Calculations with LDA, carried out in SIESTA 5.4.2, provide the ionisation energy, minimum direct gap and electron affinity of the 17 films with (100) faces listed in the table below.

| crystal | crystal structure | film | ionisation energy (eV) | minimum direct gap (eV) | electron affinity (eV) |
|---|---|---|---|---|---|
| Al2Ga2In2Sb3As3(100) | – | 8 Å, Sb at the surface | 4.458 | 0.5 | 4.034 |
| GeO2(100) | rutile | 6.7 Å | 8.574 | 2.2 | 6.488 |
| ZrO2(100) | P4_2/nmc | 8.9 Å | 5.246 | 3.1 | 2.154 |
| SnO2(100) | I4_1/amd | 8.0 Å | 7.072 | 1.3 | 5.800 |
| K5Ba2Sb3(100) | I4/mmm | 11.6 Å | 2.009 | 0.5 | 1.655 |
| GeSn(100) | Pmna | 6.4 Å, H-capped | 4.674 | 1.2 | 3.791 |
| AlGaInAs3(100) | – | 8 Å, As at the surface | 5.128 | 1.2 | 4.117 |
| Pb2SeS(100) | P4/nmm | 6.4 Å | 4.602 | 0.9 | 4.224 |
| SiSn(100) | Pmma | 8.3 Å, H-capped | 4.630 | 1.1 | 3.494 |
| HfO2(100) | P4_2/nmc | 8.8 Å | 5.311 | 3.4 | 1.968 |
| HfTiO4(100) | I-4m2 | 9.7 Å | 6.579 | 2.6 | 4.267 |
| Cd3Br4F2(100) | I4/mmm | 11.9 Å | 6.896 | 1.8 | 5.107 |
| ZnO(100) | P4_2/mnm | 8.3 Å | 5.887 | 1.4 | 4.445 |
| Ca4SbPO(100) | I4mm | 9.1 Å | 2.449 | 0.6 | 1.814 |
| Sr2TiSnO6(100) | I4/m | 8.3 Å | 6.245 | 2.4 | 3.849 |
| TiO2(100) | Pbcn | 6.9 Å | 7.994 | 2.6 | 5.447 |
| Cd2SeS(100) | Pmn2_1 | 6.3 Å | 6.166 | 2.1 | 4.114 |

Averaged over the 3 crystals that contain antimony, the minimum direct gap is 0.5 eV. For the others, the mean is 1.9 eV. On the whole, the ionisation energy is higher where the minimum direct gap is larger. ZrO2(100) departs from this tendency: its minimum direct gap is larger than that of SnO2(100) (3.1 eV against 1.3 eV), yet its ionisation energy is lower (5.246 eV against 7.072 eV).